Debye temperature, density and shear modulus of crystals of four elements

In this section we compare 21 crystals of four elements. With SevenNet-l3i5 in SevenNet, we calculate their Debye temperature, density and shear modulus, which the table lists. The column for mean atomic mass needs no calculation, since the formula alone determines it.

| crystal | structure | elastic Debye temperature (K) | density (g/cm³) | shear modulus (GPa) | mean atomic mass (u) |
|---|---|---|---|---|---|
| NbW4MoC6 | Cm | 547.38 | 12.9 | 170.2 | 83.0 |
| HfTiTa2N4 | P2/m | 402.48 | 12.4 | 87.2 | 80.5 |
| MnIn4Ni8Re3 | Pm-3m | 235.84 | 11.3 | 32.4 | 96.4 |
| Hf3CoNiSi3 | Cmc2_1 | 351.54 | 10.0 | 68.4 | 92.2 |
| Pd2PtIrSi4 | Pm | 266.93 | 9.8 | 37.7 | 89.1 |
| TiTaNbC3 | Imm2 | 662.29 | 9.0 | 178.9 | 59.6 |
| HfNbAlC | P3m1 | 384.65 | 8.2 | 68.8 | 77.6 |
| ScFeBi2O6 | R3 | 343.47 | 7.6 | 45.7 | 61.5 |
| Nb3VCN3 | P3m1 | 662.24 | 7.5 | 143.1 | 48.0 |
| Al8Ni5Cu2Ir | Cmmm | 312.63 | 6.8 | 31.8 | 51.8 |
| Ba3Zr2HfO9 | Cmmm | 493.89 | 6.7 | 91.5 | 61.1 |
| Cu2HgSnTe4 | Ama2 | 156.88 | 6.4 | 13.9 | 119.6 |
| Na3Ta2SbO9 | P-3m1 | 583.71 | 6.2 | 103.2 | 46.4 |
| BaSrZr2O6 | Pmm2 | 489.43 | 5.5 | 73.6 | 50.3 |
| BaCaNb2O6 | P4/mmm | 467.10 | 5.5 | 62.1 | 45.9 |
| CdSiSbAs | I2_12_12_1 | 191.75 | 5.0 | 15.1 | 84.3 |
| Al2Ga2InSb5 | C2 | 195.85 | 4.9 | 16.8 | 91.7 |
| AlGaAg2S4 | I-4 | 248.12 | 4.2 | 17.9 | 55.1 |
| Cs4NbGaBr12 | R-3m | 87.72 | 3.8 | 3.1 | 91.8 |
| Mg2Se3C2O3 | C2 | 206.77 | 2.9 | 8.3 | 35.8 |
| Li6AsPO8 | P23 | 552.75 | 2.8 | 36.6 | 17.2 |

The shear modulus and the Debye temperature mostly rise together: a higher shear modulus usually comes with a higher Debye temperature. Compared with Li6AsPO8, HfTiTa2N4 goes against the trend. It has a higher shear modulus, 87.2 GPa instead of 36.6 GPa, and still its Debye temperature of 402.48 K is lower than the 552.75 K of Li6AsPO8.